## Calculated density of states near the Fermi level, maximum atomic spin moment and degree of spin polarisation near the Fermi level of crystals that contain yttrium

With VASP, the density of states near the Fermi level, maximum atomic spin moment and degree of spin polarisation near the Fermi level were computed at the LDA level for 7 crystals that contain yttrium, which are collected in the following table.

| crystal | DOS within 0.2 eV of the Fermi level (states/eV per atom) | max. spin moment of an atom (μB) | degree of spin polarisation (%) |
|---|---|---|---|
| RbYCuN2 (P-4m2) | 0.716 | 0.08 | 7.7 |
| YV2CoH6 (Amm2) | 0.547 | 0.36 | 4.7 |
| YFe2CoH6 (Amm2) | 0.632 | 1.42 | 57.0 |
| DyY (WC type) | 5.871 | 4.60 | 73.4 |
| DyY (R-3m) | 5.718 | 4.62 | 76.2 |
| DyY (CsCl type) | 6.168 | 4.62 | 61.6 |
| Sm2YZn4Cd (R-3m) | 2.448 | 5.45 | 76.4 |

Of all entries, Sm2YZn4Cd has the highest degree of spin polarisation near the Fermi level, at 76.4 %, and YV2CoH6 the lowest, at 4.7 %. For most crystals in the table, a larger maximum atomic spin moment is accompanied by a higher degree of spin polarisation near the Fermi level.

An exception to this tendency is YV2CoH6: its maximum atomic spin moment is larger than that of RbYCuN2 (0.36 μB against 0.08 μB), yet its degree of spin polarisation near the Fermi level is lower (4.7 % against 7.7 %). When the table is divided into the 3 crystals that contain dysprosium and the rest, mean values of the degree of spin polarisation near the Fermi level of 70.4 % and 36.5 % are found.